**Calculated formation energy and c-axis phonon-limited hole mobility at 300 K of crystals that contain arsenic**

This exercise uses calculated data for 9 crystals that contain arsenic. The table gives formation energy and c-axis phonon-limited hole mobility at 300 K, obtained with r2SCAN in VASP. For the mobility, the bands were fitted to HSE06 in VASP, and the electron–phonon couplings come from a GGA in Quantum ESPRESSO. The calculations describe the crystals, but not whether they can be made. Some of these crystals have never existed outside of calculations.

| crystal | structure | formation energy (eV/atom) | c-axis phonon-limited hole mobility at 300 K (cm²/(V s)) |
|---|---|---|---|
| Al2BAsP2 | I-4m2 | -0.3511 | 378.6 |
| SrMg2As2 | P-3m1 | -1.1664 | 65.5 |
| Al2GaBiAs2 | I-4m2 | -0.3073 | 718.6 |
| SrAsH | R3m | -0.8786 | 80.6 |
| Al3As2N | I-4m2 | -0.6495 | 110.3 |
| Ga2AsP | R3m | -0.4803 | 171.4 |
| Al2GaAsP2 | P3m1 | -0.6233 | 51.9 |
| BSi2As | I-42d | -0.0942 | 911.0 |
| SrZn2As2 | P-3m1 | -0.8174 | 142.1 |

Compare any two crystals in the table. In most cases, the one with the higher formation energy also has the higher c-axis phonon-limited hole mobility at 300 K. An exception to the trend: Al2GaAsP2 has a higher formation energy than SrAsH (-0.6233 eV/atom against -0.8786 eV/atom), but a lower c-axis phonon-limited hole mobility at 300 K (51.9 cm²/(V s) against 80.6 cm²/(V s)).